# Films with (11-20) faces that contain phosphorus and their surface energy and mean nearest-neighbour distance

The table lists the surface energy and mean nearest-neighbour distance of 9 films with (11-20) faces that contain phosphorus, calculated with SevenNet-l3i5 in SevenNet.

| crystal | crystal structure | film | surface energy (J/m²) | mean nearest-neighbour distance (Å) |
|---|---|---|---|---|
| BP(11-20) | R-3m | 8.1 Å | 1.62 | 1.830 |
| CrP(11-20) | NiAs type | 6.0 Å | 1.29 | 2.261 |
| Al3AsP2(11-20) | P3m1 | 7.8 Å | 0.81 | 2.368 |
| Al5AsP4(11-20) | R3m | 3.9 Å | 0.71 | 2.336 |
| Al4AsP3(11-20) | R3m | 3.9 Å | 0.70 | 2.338 |
| ZnPbPN(11-20) | P3m1 | 5.7 Å | 0.44 | 2.134 |
| Ga3SbAsP(11-20) | P3m1 | 4.1 Å | 0.42 | 2.405 |
| AlGaSbP(11-20) | R3m | 4.2 Å | 0.41 | 2.400 |
| GaIn4As4P(11-20) | R3m | 4.2 Å | 0.39 | 2.557 |

The highest surface energy in the table belongs to BP(11-20), at 1.62 J/m², and the lowest surface energy to GaIn4As4P(11-20), at 0.39 J/m². On the whole, the mean nearest-neighbour distance and the surface energy move in opposite directions, with a larger mean nearest-neighbour distance mostly matching a lower surface energy. A departure from this pattern appears for Al3AsP2(11-20) and ZnPbPN(11-20). The mean nearest-neighbour distance is larger for Al3AsP2(11-20) (2.368 Å) than for ZnPbPN(11-20) (2.134 Å), yet the surface energy is higher for Al3AsP2(11-20) (0.81 J/m²) than for ZnPbPN(11-20) (0.44 J/m²). A mean surface energy of 0.41 J/m² is found for the 3 crystals that contain gallium, while the other crystals average 0.93 J/m².